**Computed density of states near the Fermi level, c-axis product of resistivity and mean free path and mean nearest-neighbour distance across crystals that contain nitrogen**

None of the values below were measured. The density of states near the Fermi level, c-axis product of resistivity and mean free path and mean nearest-neighbour distance of these 16 crystals that contain nitrogen were calculated with r2SCAN in VASP 6.6.1. Of all the numbers in the table, only the mean atomic mass is fixed by the formula instead of calculated.

| crystal | mean atomic mass (u) | DOS within 0.2 eV of the Fermi level (states/eV per atom) | c-axis product of resistivity and mean free path (×10⁻¹⁶ Ω m²) | mean nearest-neighbour distance (Å) |
|---|---|---|---|---|
| Ca2N (R-3m) | 31.39 | 0.3 | 315.720 | 2.4262 |
| Nb2VCN2 (I4/mmm) | 46.13 | 0.5 | 83.928 | 2.0962 |
| NbMo2CN2 (I4mm) | 54.14 | 0.5 | 49.844 | 2.0885 |
| TaRuN (P4/nmm) | 98.68 | 0.6 | 42.780 | 2.1382 |
| TaN (P-62m) | 97.48 | 0.1 | 39.129 | 2.0849 |
| Ti2MoCN2 (I4mm) | 38.62 | 0.4 | 36.179 | 2.0948 |
| VWCN (R3m) | 65.20 | 0.4 | 30.852 | 2.0653 |
| ZrMo2CN2 (P3m1) | 53.86 | 0.5 | 24.870 | 2.1728 |
| ZrNb2CN2 (I4/mmm) | 52.84 | 0.4 | 20.729 | 2.2021 |
| Zr2HfCN2 (P-3m1) | 66.83 | 0.3 | 13.153 | 2.2674 |
| ZrHfRuN3 (P3m1) | 68.80 | 0.3 | 10.766 | 2.2002 |
| ZrHfTiN3 (P3m1) | 59.93 | 0.3 | 9.436 | 2.2151 |
| AlMoN2 (P3m1) | 37.74 | 0.7 | 8.942 | 1.9054 |
| AlWN2 (P3m1) | 59.71 | 0.7 | 7.876 | 1.8952 |
| HfTiCN (P3m1) | 63.09 | 0.3 | 7.713 | 2.2029 |
| TaNbN2 (P4/mmm) | 75.47 | 0.5 | 5.164 | 2.2026 |

Looking at c-axis product of resistivity and mean free path alone, Ca2N leads with 315.720 ×10⁻¹⁶ Ω m², and TaNbN2 trails with 5.164 ×10⁻¹⁶ Ω m². Whatever connection there may be between mean atomic mass and c-axis product of resistivity and mean free path, it does not show up in these numbers.